Transverse speed of sound, Poisson's ratio and density across crystals that contain platinum

For 19 crystals that contain platinum, the table gives the transverse speed of sound, Poisson's ratio and density as calculated with PET-OMAD-S in UPET.

| crystal | structure | transverse speed of sound (km/s) | Poisson's ratio | density (g/cm³) |
|---|---|---|---|---|
| CdPt3 | Cu3Au type | 1.8 | 0.367 | 18.417 |
| MgZnAu2Pt8 | Cm | 1.7 | 0.380 | 18.549 |
| Pt3Ge | Cu3Au type | 1.8 | 0.379 | 18.263 |
| LuPtSi | Pnma | 2.1 | 0.327 | 12.621 |
| Ta5Pt3Si8 | Pm | 2.2 | 0.358 | 11.916 |
| Pd3PtSiGe3 | Imm2 | 1.9 | 0.382 | 10.433 |
| ZrPtGe2 | Pmn2_1 | 1.4 | 0.423 | 10.334 |
| Zn2PdPt | Pmmm | 2.2 | 0.329 | 12.976 |
| Pt8SiGe3 | P4/mmm | 1.9 | 0.371 | 15.513 |
| PdPt2IrSi4 | Pm | 2.6 | 0.320 | 11.427 |
| CuPtMo6 | Pm-3 | 3.0 | 0.319 | 11.704 |
| AlAgPtRu | F-43m | 2.1 | 0.376 | 12.293 |
| In2Pt | antifluorite | 1.6 | 0.376 | 10.892 |
| La2Hg3Pt3 | Amm2 | 1.3 | 0.365 | 13.777 |
| Cd2PdPt | C2/m | 1.9 | 0.351 | 12.992 |
| ZrPtSn2S8 | C2/m | 2.2 | 0.244 | 4.884 |
| GaInPt | half-Heusler | 1.4 | 0.404 | 10.716 |
| ZrPt3Si3Ge | Pm | 2.1 | 0.358 | 10.996 |
| PdPtSe4 | Pca2_1 | 1.5 | 0.413 | 8.847 |

The highest Poisson's ratio belongs to ZrPtGe2, with 0.423. At the other end, the Poisson's ratio of ZrPtSn2S8 is lowest, with 0.244. The Poisson's ratio and the transverse speed of sound run in opposite directions, with a higher Poisson's ratio generally going with a lower transverse speed of sound. Pd3PtSiGe3 departs from this trend: its Poisson's ratio is higher than that of La2Hg3Pt3 (0.382 against 0.365), yet its transverse speed of sound is higher (1.9 km/s against 1.3 km/s). Close agreement in Poisson's ratio, 0.358 for Ta5Pt3Si8 and 0.365 for La2Hg3Pt3, comes with a clear difference in transverse speed of sound, 2.2 km/s and 1.3 km/s.